**A data brief on crystals of space group Pn-3m that contain arsenic: density and lattice parameter a**

For 6 crystals of space group Pn-3m that contain arsenic, the density and lattice parameter a were calculated with r2SCAN, using VASP 6.6.1, and are listed in the table. The mean atomic mass in the table follows from the chemical formula alone.

| crystal | density (g/cm³) | mean atomic mass (u) | a (Å) |
|---|---|---|---|
| Mg3As2 | 3.171 | 44.55 | 6.156 |
| Cu3As2 | 6.596 | 68.10 | 5.555 |
| Sn3As2 | 5.479 | 101.19 | 6.744 |
| Cd3As2 | 6.207 | 97.41 | 6.387 |
| Hg3As2 | 9.128 | 150.32 | 6.491 |
| Zn3As2 | 5.718 | 69.20 | 5.857 |

Of all entries, Cu3As2 shows the smallest lattice parameter a, 5.555 Å, while Sn3As2 shows the largest, 6.744 Å. In most cases, a crystal whose lattice parameter a is larger also has a higher mean atomic mass. The trend does not hold for Mg3As2 and Cu3As2. Although Mg3As2 has a larger lattice parameter a (6.156 Å versus 5.555 Å), its mean atomic mass is lower, at 44.55 u compared with 68.10 u. In the series Zn3As2 5.857 Å, Cd3As2 6.387 Å, Hg3As2 6.491 Å, only one element changes, moving down its group, and the lattice parameter a rises at each step.